# Sheets that contain molybdenum and their calculated energy above the bulk and band gap

We list below the energy above the bulk and band gap of 17 sheets that contain molybdenum. None of these numbers is measured: all come from r2SCAN+rVV10 calculations run in the unnamed plane-wave code.

| crystal | form | energy above the bulk (J/m²) | band gap (eV) |
|---|---|---|---|
| TaMoSe4 | 3 layers | 0.43 | 0.0 |
| TaWMoS6 | single layer | 0.39 | 0.0 |
| TiPdMoS6 | single layer | 0.42 | 0.0 |
| Mo2Te3S | 3 layers | 0.38 | 0.3 |
| MoSeS | 5 layers | 0.37 | 0.9 |
| MoTe2 | 3 layers | 0.38 | 1.0 |
| V2MoO8 | 2 layers | 0.54 | 1.0 |
| WMoTe4 | 3 layers | 0.34 | 1.1 |
| MoTe4Br | single layer | 0.30 | 1.3 |
| CrW2MoO12 | single layer | 0.42 | 1.4 |
| MoSe2 | single layer | 0.36 | 1.6 |
| WMoSe4 | single layer | 0.36 | 1.6 |
| WMoO6 | single layer | 0.43 | 1.6 |
| CoMoTeO6 | single layer | 0.55 | 1.7 |
| MoS2 | single layer | 0.36 | 1.8 |
| MoO3 | 3 layers | 0.42 | 2.3 |
| ZnMoO4 | single layer | 0.42 | 3.4 |

For these crystals, the energy above the bulk does not rise or fall in any regular way with the band gap. Of the crystals in the table, 6 contain oxygen. Their mean band gap is 1.9 eV, while that of the others is 0.9 eV.